**Calculated longitudinal speed of sound, mean nearest-neighbour distance and formation energy for crystals of space group P-4m2**

For 12 crystals of space group P-4m2, the table gives the longitudinal speed of sound, mean nearest-neighbour distance and formation energy as calculated in UPET at the PET-MAD-S 1.6 level.

| crystal | longitudinal speed of sound (km/s) | mean nearest-neighbour distance (Å) | formation energy (eV/atom) |
|---|---|---|---|
| Ba2CdSe2F2 | 3.798 | 2.66 | -2.7332 |
| Cd2TeSe | 3.271 | 2.72 | -0.6597 |
| HgCdSe2 | 3.127 | 2.67 | -0.5098 |
| Ga3AlAs4 | 4.931 | 2.46 | -0.4859 |
| In3AgSb2Te2 | 3.293 | 2.81 | -0.3035 |
| Hg2SeS | 2.980 | 2.61 | -0.2379 |
| TiSiC2 | 9.169 | 1.94 | -0.2083 |
| AlIrMo6 | 5.613 | 2.53 | -0.1834 |
| HfSiC2 | 5.826 | 1.98 | -0.1477 |
| In2PN | 4.971 | 2.30 | -0.1299 |
| CdPbAs2 | 3.390 | 2.66 | -0.0550 |
| ZrSiC2 | 7.432 | 2.00 | -0.0473 |

- The longitudinal speed of sound ranges from 2.980 km/s for Hg2SeS to 9.169 km/s for TiSiC2.
- Crystals with a larger mean nearest-neighbour distance mostly have a lower longitudinal speed of sound.
- In3AgSb2Te2 and Hg2SeS run counter to this tendency. The mean nearest-neighbour distance of In3AgSb2Te2 (2.81 Å) exceeds that of Hg2SeS (2.61 Å), whereas the longitudinal speed of sound of In3AgSb2Te2 (3.293 km/s) is higher than that of Hg2SeS (2.980 km/s).
- Down the group, the longitudinal speed of sound falls without a break: TiSiC2 9.169 km/s, ZrSiC2 7.432 km/s, HfSiC2 5.826 km/s.
- Averaged over the 3 crystals that contain silicon, the longitudinal speed of sound is 7.476 km/s. For the rest it is 3.930 km/s.